Take 17 films with (001) faces. Their mean nearest-neighbour distance and minimum direct gap were worked out with PBEsol in GPAW, and that is what the table shows.

| crystal | crystal structure | film | mean nearest-neighbour distance (Å) | minimum direct gap (eV) |
|---|---|---|---|---|
| CaSO4(001) | Cmcm | 14.0 Å | 1.627 | 6.22 |
| MgSe(001) | rock salt | 8.2 Å | 2.669 | 2.28 |
| CdBiS2Cl(001) | Pnma | 18.8 Å | 2.571 | 0.95 |
| SiO2(001) | rutile | 9.4 Å | 1.727 | 2.41 |
| CsCl(001) | rock salt | 3.4 Å | 3.444 | 4.52 |
| LiI(001) | – | 15 Å, Li at the surface | 2.887 | 4.29 |
| TiGeO4(001) | P2_1/c | 4.9 Å | 1.813 | 2.46 |
| AgCl(001) | rock salt | 10.9 Å | 2.701 | 2.15 |
| OsSe2(001) | Pa-3 | 5.9 Å | 2.395 | 0.22 |
| KI(001) | rock salt | 7.0 Å | 3.465 | 4.08 |
| SrWO4(001) | I4_1/a | 8.9 Å | 1.907 | 4.41 |
| ZrO2(001) | P4_2/mnm | 8.1 Å | 1.998 | 3.02 |
| AlN(001) | rock salt | 12.2 Å | 2.019 | 3.39 |
| CdS(001) | rock salt | 10.8 Å | 2.643 | 1.56 |
| ZrTiO4(001) | I4_1/a | 10.4 Å | 1.885 | 3.16 |
| ZrHfO4(001) | P2_1 | 5.2 Å | 1.976 | 2.35 |
| TiO2(001) | Pnma | 18.0 Å | 1.833 | 2.80 |

KI(001) comes out with the largest mean nearest-neighbour distance in the table, 3.465 Å, while CaSO4(001) has the smallest, 1.627 Å. Sorting by mean nearest-neighbour distance leaves the minimum direct gaps scattered, so for this set there is no clear link between them.